Band gaps of crystals that contain oxygen

Calculations with DD-r2SCANH+SOC, run in the unnamed code, gave the band gaps of 8 crystals that contain oxygen, which are listed in the table. The crystal structures had been relaxed beforehand with HSE06. The column for mean atomic mass was filled in from the formulas, not from the calculations.

```json
[
  {"crystal": "Cu2PbO2 (I4_1/amd)", "mean atomic mass (u)": 73.3, "band gap (eV)": 1.42},
  {"crystal": "SrCu4PbO4 (I-4m2)", "mean atomic mass (u)": 61.3, "band gap (eV)": 2.13},
  {"crystal": "LaCuO2 (R-3m)", "mean atomic mass (u)": 58.6, "band gap (eV)": 4.50},
  {"crystal": "BaSr3O4 (Pm-3m)", "mean atomic mass (u)": 58.0, "band gap (eV)": 5.02},
  {"crystal": "Sr3CdO4 (Pm-3m)", "mean atomic mass (u)": 54.9, "band gap (eV)": 2.76},
  {"crystal": "HfZn2SnO6 (R3)", "mean atomic mass (u)": 52.4, "band gap (eV)": 5.27},
  {"crystal": "Sr3MgO4 (Pm-3m)", "mean atomic mass (u)": 43.9, "band gap (eV)": 4.94},
  {"crystal": "Zn2SiSnO6 (R3)", "mean atomic mass (u)": 37.4, "band gap (eV)": 5.57}
]
```

Zn2SiSnO6 gave the largest band gap of all the crystals listed (5.57 eV), and Cu2PbO2 gave the smallest band gap (1.42 eV). Crystals with a larger band gap mostly had a lower mean atomic mass. Comparing LaCuO2 with Sr3CdO4 went against the tendency: the band gap of LaCuO2 was larger (4.50 eV against 2.76 eV), yet its mean atomic mass was higher (58.6 u against 54.9 u).